### Worked example: elastic constant C33 and bulk modulus of crystals of four elements

All the values in the table below come from calculations, not measurements: PBE+U in the unnamed code was used to work out the elastic constant C33 and bulk modulus of 10 crystals of four elements.

| crystal | structure | C33 (GPa) | bulk modulus (GPa) |
|---|---|---|---|
| La2SnPbO6 | R-3 | 114.7 | 85.09 |
| La2ZrPbO6 | R-3 | 116.5 | 87.49 |
| La2HfPbO6 | R-3 | 119.4 | 89.03 |
| La2TiPbO6 | R-3 | 135.9 | 91.94 |
| Ba2TiPbO6 | P4/mmm | 228.3 | 129.81 |
| Sr2ZrNbO6 | P4/mmm | 320.1 | 162.14 |
| GaInCu2O4 | P-3m1 | 354.3 | 126.49 |
| ScGaCu2O4 | P-3m1 | 380.1 | 135.02 |
| Li2ZrWO6 | P4/m | 434.8 | 133.92 |
| AlGaCu2O4 | P-3m1 | 466.1 | 153.25 |

The bulk modulus ranges from 85.09 GPa for La2SnPbO6 up to 162.14 GPa for Sr2ZrNbO6. The elastic constant C33 and the bulk modulus tend to rise together in this table, although not without exception. Compare Li2ZrWO6 with Sr2ZrNbO6. Although Li2ZrWO6 has the higher elastic constant C33 of the two (434.8 GPa and 320.1 GPa), its bulk modulus of 133.92 GPa is lower than the 162.14 GPa of Sr2ZrNbO6.